The maximum shift of a host atom and maximum atomic spin moment given here for 15 lithium vacancies were calculated, with PBEsol as the method and Quantum ESPRESSO as the code.

```
crystal,crystal structure,defect,max. shift of a host atom (Å),max. spin moment of an atom (μB)
LiNbO3,R-3,"Li vacancy, cell of 39 atoms",0.141,0.065
NaLiNb2O6,R3,"Li vacancy, cell of 39 atoms",0.153,0.073
LiH2N,I-4,"Li vacancy (14-fold site), cell of 31 atoms",0.501,0.077
LiF,rock salt,"Li vacancy, cell of 31 atoms",0.092,0.083
Li2NbSbO6,R-3,"Li vacancy, cell of 39 atoms",0.103,0.101
LiO,P6_3/mmc,"Li vacancy (site 2 of 2), cell of 31 atoms",0.095,0.108
LiTaO3,R3c,"Li vacancy, cell of 39 atoms",0.135,0.111
Li6MgF8,Fm-3m,"Li vacancy, cell of 29 atoms",0.133,0.121
NaLi3H8N4,I-4,"Li vacancy (6-fold site), cell of 31 atoms",0.538,0.136
LiAlO2,P4_12_12,"Li vacancy, cell of 31 atoms",0.151,0.140
Li7NbO6,R3,"Li vacancy (site 3 of 3), cell of 27 atoms",0.196,0.141
Li4CrMoO8,Amm2,"Li vacancy (site 2 of 3), cell of 27 atoms",0.097,0.162
Li4AgF5,C2/m,"Li vacancy (5-fold site), cell of 29 atoms",0.222,0.207
Li3N,P6/mmm,"Li vacancy (2-fold site), cell of 31 atoms",0.054,0.298
LiFeF3,P2_13,"Li vacancy, cell of 39 atoms",0.215,3.466
```

Of all entries, the Li vacancy in LiFeF3 has the largest maximum atomic spin moment (3.466 μB), while the Li vacancy in LiNbO3 has the smallest (0.065 μB). No clear tendency links the maximum atomic spin moment to the maximum shift of a host atom in this table. Splitting the table helps here: 4 crystals contain fluorine, with a mean maximum atomic spin moment of 0.969 μB, while the other crystals average 0.128 μB.